# Outward shift of the neighbours, maximum shift of a host atom and defect formation energy of point defects in crystals that contain silver from calculation

The following table gives outward shift of the neighbours, maximum shift of a host atom and defect formation energy for 14 point defects in crystals that contain silver. The values were obtained with PBEsol, as implemented in GPAW 26.7.0.

| crystal | crystal structure | defect | mean outward shift of neighbours (Å) | max. shift of a host atom (Å) | defect formation energy (eV) |
|---|---|---|---|---|---|
| LiAgSe | P2_1 | Ag-on-Li antisite (4-fold site), cell of 24 atoms | 0.1 | 0.446 | 1.851 |
| AgGaS2 | I-42d | Ga vacancy, cell of 31 atoms | -0.1 | 0.237 | 4.192 |
| Cs2AgBiF6 | Fm-3m | Cs vacancy, cell of 29 atoms | 0.1 | 0.163 | 3.873 |
| Na6LiAgS4 | C2/m | S vacancy (next to 1 Li), cell of 23 atoms | 0.1 | 0.148 | 3.934 |
| YAg | CsCl type | Y-on-Ag antisite, cell of 32 atoms | 0.1 | 0.145 | 1.130 |
| AgH | wurtzite | H vacancy, cell of 35 atoms | -0.1 | 0.135 | 0.156 |
| Ca3Ag3AsP2 | P-6 | Ca vacancy, cell of 26 atoms | 0.0 | 0.107 | 3.852 |
| Li2AgSn | Heusler | Ag vacancy, cell of 31 atoms | -0.1 | 0.090 | 0.637 |
| Sr2AgPtAs2 | P-6m2 | Pt vacancy, cell of 23 atoms | 0.1 | 0.089 | 0.931 |
| AlCuAg | P3m1 | Ag-on-Al antisite, cell of 27 atoms | 0.0 | 0.086 | 0.355 |
| HfAgGe | I4/mmm | Ag-on-Ge antisite, cell of 30 atoms | 0.1 | 0.083 | 1.881 |
| AlAg | R-3m | Ag-on-Al antisite, cell of 32 atoms | 0.0 | 0.069 | -0.234 |
| Al3Ag | Cmmm | Ag-on-Al antisite (next to 4 Ag and 8 Al), cell of 32 atoms | 0.0 | 0.060 | -0.176 |
| AlGaAg2S4 | I-4 | Al-on-Ga antisite, cell of 32 atoms | 0.0 | 0.043 | -0.974 |

As a tendency, the maximum shift of a host atom is larger for the crystals with a higher defect formation energy. The Ag-on-Ge antisite in HfAgGe and the H vacancy in AgH run against this tendency. The defect formation energy is 1.881 eV for the Ag-on-Ge antisite in HfAgGe and 0.156 eV for the H vacancy in AgH, but the maximum shift of a host atom of the Ag-on-Ge antisite in HfAgGe, 0.083 Å, is smaller than that of the H vacancy in AgH, 0.135 Å. The mean maximum shift of a host atom is 0.228 Å for the 3 crystals that contain lithium and 0.111 Å for all others. With nearly equal defect formation energy, 1.851 eV for the Ag-on-Li antisite in LiAgSe and 1.881 eV for the Ag-on-Ge antisite in HfAgGe, the two crystals still differ clearly in maximum shift of a host atom, 0.446 Å compared with 0.083 Å. The maximum shift of a host atom ranges from 0.043 Å for the Al-on-Ga antisite in AlGaAg2S4 to 0.446 Å for the Ag-on-Li antisite in LiAgSe.

Only neutral defects are considered, and their energies assume exchange of atoms with the pure elements.